**Formation energy, mean nearest-neighbour distance and maximum zone-centre phonon frequency without LO shift across crystals of space group P4/mmm**

I ran SevenNet-l3i5 calculations in SevenNet for 10 crystals of space group P4/mmm, and the table collects their formation energy, mean nearest-neighbour distance and maximum zone-centre phonon frequency without LO shift. The mean atomic mass is not a calculated result. It follows from the formula.

```
crystal,formation energy (eV/atom),mean atomic mass (u),mean nearest-neighbour distance (Å),"max. phonon at Γ, no LO shift (cm⁻¹)"
K2TaNbS6,-0.9578,54.4,2.63,389.76
CsTi2InO6,-2.1625,43.9,2.11,774.92
BaHf2PbO6,-2.9592,79.8,2.26,709.71
HfTi2Pb3O9,-2.3624,69.3,2.15,702.23
ScTaSn2O6,-2.2379,55.9,2.15,740.24
Ti4Co5Pt,-0.3940,68.1,2.54,241.61
Ba2RuSnO6,-1.9094,59.0,2.23,646.81
Mn2GaNiN,-0.2933,50.5,2.05,500.42
Y2ScAlO6,-3.0989,34.6,2.05,791.57
Co2NiRu3,0.1736,80.0,2.50,245.61
```

Of all entries, Y2ScAlO6 has the highest maximum zone-centre phonon frequency without LO shift, at 791.57 cm⁻¹, and Ti4Co5Pt has the lowest, at 241.61 cm⁻¹. I see a general tendency for a higher formation energy to go with a lower maximum zone-centre phonon frequency without LO shift. One exception is CsTi2InO6: its formation energy is higher than that of BaHf2PbO6 (-2.1625 eV/atom against -2.9592 eV/atom), yet its maximum zone-centre phonon frequency without LO shift is higher (774.92 cm⁻¹ against 709.71 cm⁻¹). Mean maximum zone-centre phonon frequency without LO shift: 727.58 cm⁻¹ for the 6 crystals that contain oxygen, 344.35 cm⁻¹ for all others. Not every crystal here is known to be makeable. Calculations like these don't answer that question, and some of the crystals exist only on paper.